# Table of elastic constant C33 and formation energy: crystals of four elements

For 6 crystals of four elements, the elastic constant C33 and formation energy were calculated with PBE+D3(BJ)-ATM, using the unnamed code. The values are collected below.

| crystal | C33 (GPa) | formation energy (eV/atom) |
|---|---|---|
| Ba2ZrHfO6 (P4/mmm) | 314.1 | -3.392 |
| Ba2ZrSnO6 (P4/mmm) | 289.3 | -2.842 |
| AlGaIn2O6 (P-6m2) | 285.9 | -2.030 |
| ZrTiSe2S2 (P3m1) | 41.6 | -1.369 |
| AlGaIn2S6 (P-6m2) | 150.3 | -0.726 |
| AlGaIn2Se6 (P-6m2) | 117.3 | -0.463 |

Of the crystals in the table, Ba2ZrHfO6 has the highest elastic constant C33, 314.1 GPa, and ZrTiSe2S2 the lowest, 41.6 GPa. On the whole, the elastic constant C33 falls as the formation energy rises: where the formation energy is higher, the elastic constant C33 tends to be lower. AlGaIn2S6 and ZrTiSe2S2 go the other way. Although the formation energy of AlGaIn2S6 is higher (-0.726 eV/atom versus -1.369 eV/atom), its elastic constant C33 of 150.3 GPa is higher than the 41.6 GPa found for ZrTiSe2S2. Split by whether they contain oxygen, the crystals give mean elastic constants C33 of 296.4 GPa (the 3 that do) and 103.1 GPa (the rest). For AlGaIn2O6 285.9 GPa, AlGaIn2S6 150.3 GPa, AlGaIn2Se6 117.3 GPa, where one element moves down its group, the elastic constant C33 goes down at each step.